Here are 16 crystals of space group I-42d. We calculated their band gaps with r2SCAN, using VASP 6.6.1. The geometries here were relaxed with PBEsol first. These calculations used them as they were. One column doesn't come from the calculations: the mean atomic mass. You get that from the formula.

```
crystal  mean atomic mass (u)  band gap (eV)
MgCN2                    16.1           4.61
Si2GeN4                  26.4           3.77
SiSe2                    62.0           2.69
AlAgS2                   49.7           2.48
ScInN2                   46.9           2.29
AlAgSe2                  73.2           1.72
GeSe2                    76.9           1.67
CdGeP2                   61.7           1.29
ScCuSe2                  66.6           1.26
CuBO2                    26.6           1.15
SiTe2                    94.4           1.03
GaCuTe2                  97.1           0.78
GaAgTe2                 108.2           0.74
In2AsP                   83.9           0.61
CdSnAs2                  95.2           0.00
CdSnSb2                 118.7           0.00
```

The mean atomic mass of Si2GeN4 is 26.4 u. For CuBO2 it's 26.6 u. Almost the same. But the band gap is 3.77 eV for one and 1.15 eV for the other. The mean atomic mass and the band gap mostly pull in opposite directions. The crystals with the higher mean atomic mass tend to have the smaller band gap. But look at SiSe2 and CuBO2. SiSe2 has the higher mean atomic mass, 62.0 u against 26.6 u. Yet its band gap is larger: 2.69 eV against 1.15 eV. Put AlAgSe2 and CdGeP2 side by side as well. Mean atomic mass: 73.2 u for AlAgSe2, 61.7 u for CdGeP2. So AlAgSe2 is the one with the higher mean atomic mass. Band gap: 1.72 eV for AlAgSe2, 1.29 eV for CdGeP2. Here the band gap of AlAgSe2 is the larger one. Now group them. Crystals that contain nitrogen: 3 of them, mean band gap 3.56 eV. All the others: mean band gap 1.19 eV.